# Table of density, minimum direct gap and lattice parameter a for crystals of space group P-42m that contain sulfur

Each row gives the calculated density, minimum direct gap and lattice parameter a for one of 9 crystals of space group P-42m that contain sulfur. The calculations used r2SCAN, run in VASP 6.6.1. Some of these crystals exist only on paper. Calculations of this kind do not show which of them can be made.

```
crystal    density (g/cm³)  minimum direct gap (eV)   a (Å)
CaBe6CdS8             2.74                      3.4  5.1956
CaZn6CdS8             3.87                      2.5  5.5602
Zn4Te2SeS             5.28                      1.4  5.8325
Li2VCuS4              2.26                      1.7  5.9391
CaCdHg6S8             6.28                      0.5  5.9713
Cd4TeSe2S             5.40                      0.9  6.1758
ZrHf3S8               6.01                      1.2  6.1993
Cd4Te2SeS             5.46                      0.9  6.2973
CaCdSn6S8             3.58                      0.4  6.3956
```

The lattice parameter a and the minimum direct gap broadly move in opposite directions across the table. An exception is ZrHf3S8. With a larger lattice parameter a than CaCdHg6S8 (6.1993 Å and 5.9713 Å), it has the larger minimum direct gap (1.2 eV and 0.5 eV). At the two ends of the range in lattice parameter a stand CaCdSn6S8, with 6.3956 Å, and CaBe6CdS8, with 5.1956 Å.